**Crystals of space group Pmn2_1 that contain germanium: mean nearest-neighbour distance, lattice parameter b and lattice parameter c**

Using SIESTA 5.4.2 and PW91, the mean nearest-neighbour distance, lattice parameter b and lattice parameter c were calculated for 6 crystals of space group Pmn2_1 that contain germanium. The results are tabulated below. Unlike the other columns, the mean atomic mass is obtained from the formula rather than from the calculations.

```
crystal,mean nearest-neighbour distance (Å),mean atomic mass (u),b (Å),c (Å)
ZrTiGe2,2.667,71.09,6.929,5.316
Pd2SiGe,2.509,78.39,5.873,6.327
Pt2SiGe,2.501,122.72,5.868,6.112
Ir2SiGe,2.476,121.29,5.660,6.348
CoNiGe2,2.352,65.72,5.372,5.950
Ni2SiGe,2.340,54.53,5.434,5.789
```

There is a general tendency for the mean atomic mass to increase along with the lattice parameter c, with some departures from it. A case that does not fit is the comparison of Pd2SiGe (lattice parameter c 6.327 Å, mean atomic mass 78.39 u) with Pt2SiGe (lattice parameter c 6.112 Å, mean atomic mass 122.72 u), where the larger lattice parameter c is accompanied by a lower mean atomic mass. No consistent direction of the lattice parameter c is seen down the group: Ni2SiGe 5.789 Å, Pd2SiGe 6.327 Å, Pt2SiGe 6.112 Å.